For 11 crystals of two elements, the band gaps given here were obtained from calculations with HSE03, performed in VASP. Prior to these calculations, the structures were relaxed with r2SCAN. The mean atomic mass follows from the formula of each compound and is included for reference, not as a calculated result.

| crystal | structure | mean atomic mass (u) | band gap (eV) |
|---|---|---|---|
| SiC | P6_3mc | 20 | 2.9 |
| TiO2 | Pnma | 27 | 4.4 |
| FeS2 | Pnnm | 40 | 2.0 |
| ZrO2 | P4_2/nmc | 41 | 5.4 |
| Si3Ge2 | Imm2 | 46 | 0.8 |
| AlAs | P4_2/mnm | 51 | 1.9 |
| AlAs | zinc blende | 51 | 1.9 |
| ZrC | WC type | 52 | 0.0 |
| Na2Se3 | Cmc2_1 | 57 | 1.1 |
| InP | wurtzite | 73 | 1.3 |
| HgTe | rock salt | 164 | 0.0 |

The mean atomic mass and the band gap vary largely in opposite directions: a higher mean atomic mass usually coincides with a smaller band gap. A counterexample is provided by ZrO2 and SiC. With a mean atomic mass of 41 u, ZrO2 exceeds the 20 u of SiC in this respect, yet its band gap is larger: 5.4 eV, as opposed to 2.9 eV for SiC.